This file covers 11 crystals that contain arsenic. Their density of states near the Fermi level and formation energy are results of calculations with PBE in GPAW, not measured values. The column of mean atomic mass is computed from composition, not from the calculations.

```
crystal         structure  DOS within 0.2 eV of the Fermi level (states/eV per atom)  mean atomic mass (u)  formation energy (eV/atom)
WBiAs              Pmn2_1                                                        0.5                   156                      0.4153
CdPtAs2               R3m                                                        0.5                   114                      0.0461
ZnPtAs2               R3m                                                        0.5                   103                     -0.0347
Cd2BiAsSe6           P31m                                                        0.7                    98                     -0.1823
Li2In2Sn2Sb3As       Fmm2                                                        0.4                    92                     -0.1240
MgReAs2               R3m                                                        1.0                    90                      0.3265
SrHfAs6                Cm                                                        0.4                    89                     -0.3557
ZrPtAs2Cl2           P2/m                                                        0.4                    85                     -0.4724
FePdAs              P-62m                                                        1.1                    79                     -0.0077
Mg2CuAgAs2          P-4m2                                                        0.1                    62                     -0.2940
Al2AsP               R-3m                                                        0.3                    40                     -0.2779
```

Crystals with a higher formation energy tend to have a higher density of states near the Fermi level as well, although the relation is not strict. The tendency does not hold for WBiAs and FePdAs. Although the formation energy of WBiAs is higher (0.4153 eV/atom compared with -0.0077 eV/atom), its density of states near the Fermi level, 0.5 states/eV per atom, is lower than that of FePdAs, 1.1 states/eV per atom. FePdAs shows the highest density of states near the Fermi level in the set, 1.1 states/eV per atom, while Mg2CuAgAs2 shows the lowest, 0.1 states/eV per atom.